This table covers 12 crystals of four elements. For each crystal it gives the density, density of states near the Fermi level and formation energy. The values come from calculations with PBEsol in the unnamed code.

```
crystal             density (g/cm³)  DOS within 0.2 eV of the Fermi level (states/eV per atom)  formation energy (eV/atom)
MnFeNiPt (R3m)                11.92                                                       1.04                        0.08
Mn2ZnCoGe2 (P-6m2)             8.35                                                       0.58                       -0.01
Al2W4CN (P-3m1)               13.22                                                       0.75                       -0.04
Ga2InSb2P (P3m1)               5.30                                                       0.10                       -0.07
Cu2AgSbSe4 (I-42m)             5.94                                                       0.22                       -0.12
Zr2TaMoSi4 (Pmm2)              7.22                                                       0.52                       -0.45
Al3CoCuPt (P4mm)               8.60                                                       0.33                       -0.59
Ti2RuC2N (P-3m1)               6.75                                                       0.63                       -0.69
CaNiBN (P4/nmm)                4.48                                                       0.15                       -0.94
AlIrBi2O6 (P4/mmm)            10.55                                                       0.27                       -1.31
In2CdSnO6 (P-6m2)              6.73                                                       0.10                       -1.34
HfTiCN (R-3m)                  9.74                                                       0.31                       -1.42
```

The density ranges from 4.48 g/cm³ for CaNiBN to 13.22 g/cm³ for Al2W4CN. The density of states near the Fermi level and the density tend to rise together. There may be exceptions. Compare Ti2RuC2N with AlIrBi2O6. Ti2RuC2N has a density of states near the Fermi level of 0.63 states/eV per atom, AlIrBi2O6 one of 0.27 states/eV per atom. Still, Ti2RuC2N has a lower density, with 6.75 g/cm³ against 10.55 g/cm³. The mean density is 10.79 g/cm³ for the 3 crystals that contain aluminium. It is 7.38 g/cm³ for the others.